# Crystals of space group Pn-3m that contain oxygen: calculated lattice parameter a, effective electron mass and density

For this numerical experiment the lattice parameter a, effective electron mass and density of 6 crystals of space group Pn-3m that contain oxygen were calculated with PBEsol, using Quantum ESPRESSO, and the results are collected in the following table.

| crystal | a (Å) | electron mass (mₑ) | density (g/cm³) |
|---|---|---|---|
| Li2O | 4.1379 | 0.540 | 1.401 |
| Na2O | 5.0109 | 0.234 | 1.636 |
| K3LiO2 | 6.0889 | 0.424 | 2.299 |
| Na3LiO2 | 5.3711 | 0.368 | 2.313 |
| KNa3O2 | 5.7943 | 0.334 | 2.391 |
| Rb3LiO2 | 6.4272 | 0.382 | 3.694 |

Of all the crystals listed, Rb3LiO2 shows the largest lattice parameter a (6.4272 Å) and Li2O the smallest (4.1379 Å). A general tendency emerges from the data, in that a larger lattice parameter a is usually found in crystals with a higher density.

One pair that departs from this trend is Na3LiO2 and K3LiO2. Although the density of Na3LiO2 is higher (2.313 g/cm³ compared with 2.299 g/cm³), its lattice parameter a of 5.3711 Å is smaller than the 6.0889 Å found for K3LiO2. The series Na3LiO2 5.3711 Å, K3LiO2 6.0889 Å, Rb3LiO2 6.4272 Å differs only in one element, which moves down a group of the periodic table, and the lattice parameter a grows with every step.